Worked example with sheets that contain sulfur: minimum direct gap, electron affinity and ionisation energy

The table below lists the minimum direct gap, electron affinity and ionisation energy of 10 sheets that contain sulfur, all calculated with HSE06 in VASP 6.6.1. These calculations start from structures that had already been relaxed with rev-vdW-DF2.

\begin{tabular}{lrrrr}
\hline
crystal & form & minimum direct gap (eV) & electron affinity (eV) & ionisation energy (eV) \\
\hline
GeSnS3 & 2 layers & 2.347 & 3.6 & 5.975 \\
GeS & single layer & 2.533 & 3.0 & 5.384 \\
Mo2SeS3 & 2 layers & 2.022 & 4.3 & 6.134 \\
HfSnS4 & single layer & 1.886 & 6.1 & 7.205 \\
Ge4SeS3 & single layer & 1.825 & 3.1 & 4.914 \\
WS2 & single layer & 2.365 & 3.7 & 6.068 \\
TiS2 & 2 layers & 1.944 & 5.8 & 7.095 \\
Sc2Ge2S5 & 2 layers & 1.418 & 4.8 & 6.222 \\
PbSnS2 & 2 layers & 1.911 & 2.5 & 4.154 \\
Ge4Te2SeS & 2 layers & 1.050 & 3.6 & 4.655 \\
\hline
\end{tabular}

Among these crystals, HfSnS4 has the highest ionisation energy (7.205 eV). The lowest value, 4.154 eV, is found for PbSnS2. Next, compare ionisation energy and electron affinity. In this table, a higher ionisation energy usually goes along with a larger electron affinity. Not every pair follows it. Compare GeS and Ge4Te2SeS: the ionisation energy of GeS is 5.384 eV, that of Ge4Te2SeS is 4.655 eV, but for the electron affinity we find 3.0 eV for GeS and 3.6 eV for Ge4Te2SeS, so the electron affinity of GeS is smaller.